### Band gap, electron affinity and ionisation energy in films with (11-20) faces that contain tellurium

The band gap, electron affinity and ionisation energy of 10 films with (11-20) faces that contain tellurium were calculated with LAK, using VASP, and are collected in the table. The crystal structures had been relaxed beforehand with r2SCAN.

```
crystal	crystal structure	film	band gap (eV)	electron affinity (eV)	ionisation energy (eV)
InBiTe2(11-20)	R-3m	9.0 Å	0.363	3.8	4.127
GeTe(11-20)	R3m	8.4 Å	0.764	4.0	4.742
Sn2TeSe(11-20)	R-3m	8.7 Å	0.961	3.6	4.610
GeSnTeSe(11-20)	R3m	8.4 Å	0.980	3.9	4.866
Ge2SnTe2Se(11-20)	P3m1	4.2 Å	1.062	3.8	4.902
Pb2TeS(11-20)	R-3m	8.9 Å	1.504	3.3	4.801
HgCdTe2(11-20)	P3m1	6.9 Å	1.660	3.8	5.428
Cd2TeS(11-20)	R3m	8.7 Å	1.903	3.9	5.794
Cd2TeSe(11-20)	P3m1	8.9 Å	2.005	3.8	5.827
ZnHgTeSe(11-20)	P3m1	4.3 Å	2.247	3.6	5.802
```

ZnHgTeSe(11-20) has the largest band gap in the table (2.247 eV), and InBiTe2(11-20) the smallest band gap (0.363 eV). The data show a tendency for the band gap to be larger in crystals whose ionisation energy is higher. GeTe(11-20) and Sn2TeSe(11-20) depart from this tendency. GeTe(11-20) has the higher ionisation energy (4.742 eV against 4.610 eV), yet its band gap (0.764 eV) is smaller than that of Sn2TeSe(11-20) (0.961 eV). For the 3 crystals that contain cadmium, the band gap averages 1.856 eV. The other crystals average 1.126 eV.